# Computed change in volume per atom, distance to the site's neighbours and substitution energy of point defects in crystals that contain antimony

The table below lists the change in volume per atom, distance to the site's neighbours and substitution energy of 7 point defects in crystals that contain antimony. All values were calculated with MACE-MPA-0 in MACE 0.3.16.

```
crystal     crystal structure                                                             defect  change in volume (%)  mean distance to neighbours (Å)  substitution energy (eV)
Sb4Te3Se3                 P-1                                         Br-doped, cell of 30 atoms                   2.9                           3.1373                    -0.610
GaInSb2                   R3m                                         Pb-doped, cell of 32 atoms                   0.9                           2.9340                     0.717
Mo3Sb7                  Im-3m                                         Sn-doped, cell of 40 atoms                   0.0                           2.9363                     0.143
AlInSbN                   R3m                                          C-doped, cell of 28 atoms                   0.0                           1.9678                     1.765
Ga2InSbAs2               Imm2  Si-doped, −1% biaxial strain in the (001) plane, cell of 30 atoms                  -0.4                           2.4812                     0.983
La2Sb                  I4/mmm                                         As-doped, cell of 30 atoms                  -1.3                           3.2900                    -0.128
InSb              zinc blende                                         Mo-doped, cell of 32 atoms                  -1.5                           2.6565                     2.581
```

As a rule, a higher substitution energy goes with a smaller distance to the site's neighbours, though the rule need not hold for every pair. Compare As-doped La2Sb with Br-doped Sb4Te3Se3. The substitution energy is -0.128 eV for As-doped La2Sb and -0.610 eV for Br-doped Sb4Te3Se3. The distance to the site's neighbours, however, is 3.2900 Å for As-doped La2Sb and 3.1373 Å for Br-doped Sb4Te3Se3, so it is larger for As-doped La2Sb. A mean distance to the site's neighbours of 2.5099 Å holds for the 4 crystals that contain indium. The rest have a mean of 3.1212 Å.